Outward shift of the neighbours, maximum shift of a host atom and defect formation energy, computed for point defects in crystals that contain niobium

This table covers 13 point defects in crystals that contain niobium. Their outward shift of the neighbours, maximum shift of a host atom and defect formation energy were calculated with PBEsol using VASP.

```
crystal     crystal structure                                                      defect  mean outward shift of neighbours (Å)  max. shift of a host atom (Å)  defect formation energy (eV)
NbVO4                 P-42_1m                                 V vacancy, cell of 23 atoms                                   0.2                           0.28                           3.5
K2TaNbO6                Fm-3m                                Ta vacancy, cell of 39 atoms                                   0.1                           0.12                          17.8
Sr3TiNb2O9              P-3m1                                Nb vacancy, cell of 29 atoms                                   0.1                           0.36                           6.2
TaNbN2                  P-3m1                                 N vacancy, cell of 35 atoms                                   0.0                           0.05                           4.0
Ti2TaNbSi8                 Cm                         Nb-on-Ti antisite, cell of 24 atoms                                   0.0                           0.04                           0.6
Zr2HfNb3N6               Amm2           Hf-on-Nb antisite (site 1 of 3), cell of 24 atoms                                   0.0                           0.02                          -1.2
Ta3Nb2CN4                P3m1                           N-on-C antisite, cell of 40 atoms                                   0.0                           0.01                          -2.2
Hf5NbAl2C4               P3m1  Al vacancy (next to 6 Al, 3 Hf and 3 Nb), cell of 35 atoms                                   0.0                           0.07                           3.2
Ta2NbN3                  Amm2                         Ta-on-Nb antisite, cell of 30 atoms                                   0.0                           0.01                           0.0
TaNbC2                  P-6m2                         Ta-on-Nb antisite, cell of 32 atoms                                   0.0                           0.01                           0.0
NbO2                   I4_1/a                   O vacancy (site 1 of 2), cell of 23 atoms                                   0.0                           0.25                           1.9
TaNbO3                     Cm         O vacancy (next to 1 Nb and 2 Ta), cell of 29 atoms                                  -0.1                           0.07                           5.8
NbAlCuRu                 Pmmm                                Cu vacancy, cell of 31 atoms                                  -0.1                           0.08                           0.9
```

The Ta vacancy in K2TaNbO6 shows the highest defect formation energy in the table (17.8 eV), while the N-on-C antisite in Ta3Nb2CN4 shows the lowest (-2.2 eV). In most cases, a crystal whose maximum shift of a host atom is larger also has a higher defect formation energy. Compared with the O vacancy in TaNbO3, the O vacancy in NbO2 has a larger maximum shift of a host atom, 0.25 Å against 0.07 Å. Even so, its defect formation energy of 1.9 eV is lower than that of the O vacancy in TaNbO3, 5.8 eV. A mean defect formation energy of 7.0 eV holds for the 5 crystals that contain oxygen. For the remaining crystals it is 0.7 eV.